### Films that contain indium and their calculated band gap, ionisation energy and electron affinity

For 16 films that contain indium, the band gap, ionisation energy and electron affinity were obtained from HSE06@PBE calculations in GPAW 26.7.0 and are collected in the following table. The structures used here were obtained from a preceding relaxation with PBEsol.

| crystal | crystal structure | film | band gap (eV) | ionisation energy (eV) | electron affinity (eV) |
|---|---|---|---|---|---|
| Ca3In2As4(001) | Pnnm | 8.7 Å | 0.9 | 4.4 | 3.4 |
| CsInTe3(010) | P2_1/c | 19.9 Å | 1.8 | 4.7 | 2.9 |
| Al4Ga3In2N9(010) | – | 14 Å, In at the surface | 1.3 | 5.3 | 4.1 |
| AlGa4InAs6(010) | Cm | 12.2 Å | 1.4 | 5.4 | 3.9 |
| GaInAsP(010) | Pm | 6.1 Å | 1.1 | 5.5 | 4.4 |
| InAlN2(11-20) | R3m | 6.6 Å | 2.0 | 6.1 | 4.1 |
| AlGaInP3(11-20) | P3m1 | 4.0 Å | 2.7 | 6.1 | 3.4 |
| GaInS2(100) | Pmn2_1 | 3.8 Å | 1.9 | 6.1 | 4.2 |
| InAgS2(110) | I-42d | 6.2 Å | 2.5 | 6.6 | 4.1 |
| Ga2InN3(100) | Cmc2_1 | 9.9 Å | 2.3 | 6.8 | 4.5 |
| InAgGe2O6(11-20) | R-3 | 5.2 Å | 2.5 | 7.0 | 4.5 |
| GaInS3(010) | Cc | 6.7 Å | 2.7 | 7.1 | 4.5 |
| RbInBr4(010) | P2_1/c | 7.2 Å | 3.8 | 7.3 | 3.5 |
| GaInO3(0001) | R-3 | 18.8 Å | 3.3 | 7.5 | 4.2 |
| AlGaIn2O6(11-20) | R-3 | 10.5 Å | 3.0 | 7.9 | 4.9 |
| TaInO4(010) | P2/c | 17.4 Å | 4.9 | 8.3 | 3.4 |

The band gap ranges from 0.9 eV for Ca3In2As4(001) to 4.9 eV for TaInO4(010). In most cases, the ionisation energy is higher where the band gap is larger. Contrary to this tendency, CsInTe3(010) has a larger band gap than GaInAsP(010) (1.8 eV against 1.1 eV), while its ionisation energy is lower (4.7 eV against 5.5 eV). When the crystals are grouped, the 3 that contain arsenic show a mean band gap of 1.1 eV, while the remainder show 2.7 eV.